Screening crystals of four elements by formation energy and mean nearest-neighbour distance

The formation energy and mean nearest-neighbour distance shown below for 7 crystals of four elements were calculated with LDA, with every run done in SIESTA.

```
crystal,formation energy (eV/atom),mean nearest-neighbour distance (Å)
Sr2RuSnO6 (C2/m),-2.411,2.0771
Sc2Al2InN5 (Imm2),-1.687,2.0980
LiCoIrSi (F-43m),-0.637,2.4106
MnGaSe2Cl (P2/m),-0.346,2.5077
RuMoTe2Se2 (P2/m),-0.201,2.5477
In8Te3Se3S2 (Pm),-0.447,2.6375
Tl8TeSe4S3 (P3m1),-0.164,2.7066
```

- Sorting the table by mean nearest-neighbour distance shows the formation energy mostly increasing along with it.
- The trend has exceptions. In8Te3Se3S2 has a larger mean nearest-neighbour distance than MnGaSe2Cl (2.6375 Å against 2.5077 Å), yet its formation energy, -0.447 eV/atom, is lower than that of MnGaSe2Cl, -0.346 eV/atom.
- For the other crystals the mean formation energy is -1.578 eV/atom, whereas the 4 crystals that contain selenium average -0.289 eV/atom.